**Computed effective hole mass and band gap of crystals that contain selenium**

The table lists 7 crystals that contain selenium together with their effective hole mass and band gap, calculated with LDA in CP2K 2026.2. All calculations use structures relaxed beforehand with PBE+D3(BJ). The column of mean atomic masses does not derive from the calculations. It follows from the composition given by the formula.

```
crystal,structure,hole mass (mₑ),band gap (eV),mean atomic mass (u)
Mo2TeSe3,P3m1,1.177,0.326,93
ZnCd3Se4,I-42m,0.192,0.509,90
Al4TeSe2S,P3m1,0.307,0.526,53
Mo3Se2S4,Cm,0.723,0.693,64
AlAsSe2S2,P-4,0.625,1.028,54
Al2AsPSe4S4,P-4,0.839,1.136,50
Al2AsPSe4S4,P2,0.844,1.139,50
```

The mean atomic mass and the band gap tend to move in opposite directions across the table. An exception is Mo3Se2S4 compared with Al4TeSe2S. Although Mo3Se2S4 has the higher mean atomic mass, 64 u against 53 u, its band gap of 0.693 eV is larger than the 0.526 eV of Al4TeSe2S. A similar mean atomic mass does not imply a similar band gap. For Al4TeSe2S and AlAsSe2S2 the mean atomic mass is 53 u and 54 u, while the band gap is 0.526 eV and 1.028 eV.